Crystals of the NiAs type, calculated density and mean nearest-neighbour distance

Calculated with r2SCAN in the unnamed code: density and mean nearest-neighbour distance for 19 crystals of the NiAs type.

| crystal | density (g/cm³) | mean nearest-neighbour distance (Å) |
|---|---|---|
| InSn | 6.69 | 3.082 |
| AlSb | 5.29 | 2.861 |
| AuSn | 11.39 | 2.838 |
| InAu | 11.59 | 2.828 |
| PtBi | 14.57 | 2.826 |
| PdTe | 8.94 | 2.809 |
| PtSb | 12.59 | 2.770 |
| PtSn | 12.84 | 2.746 |
| ZnSe | 6.32 | 2.667 |
| AlAs | 4.68 | 2.625 |
| PtAs | 12.60 | 2.623 |
| MgS | 2.65 | 2.606 |
| GaP | 4.94 | 2.567 |
| NiSn | 8.66 | 2.563 |
| AlP | 3.01 | 2.520 |
| NbN | 8.19 | 2.234 |
| TaN | 15.28 | 2.209 |
| MoN | 9.17 | 2.171 |
| TiN | 5.23 | 2.143 |

Sorting by density gives no clear trend in mean nearest-neighbour distance.